So what's in the table: 9 crystals that contain strontium, with effective electron mass and band gap for each, worked out using PBE in VASP.

```
crystal       structure  electron mass (mₑ)  band gap (eV)
Sr3PbF8           Pm-3m                1.09          5.241
Cs2Sr2I3Cl3       P-4m2                0.38          3.929
Sr4Hf3O10        I4/mmm                0.51          3.657
Ba2SrHf3O9        P-3m1                0.48          3.596
SrLi8CdB4O12       P2/m                0.72          3.564
Sr2ZrSnO6        P4/mcc                0.42          3.154
RbSrLaTeO6        F-43m                0.55          3.077
SrSnSe2            R-3m                0.21          1.075
Sr3Li4PbN4        I-42m                1.13          0.726
```

The range of effective electron mass runs from 0.21 mₑ for SrSnSe2 up to 1.13 mₑ for Sr3Li4PbN4. If you try to line up band gap against effective electron mass here, no pattern really shows up.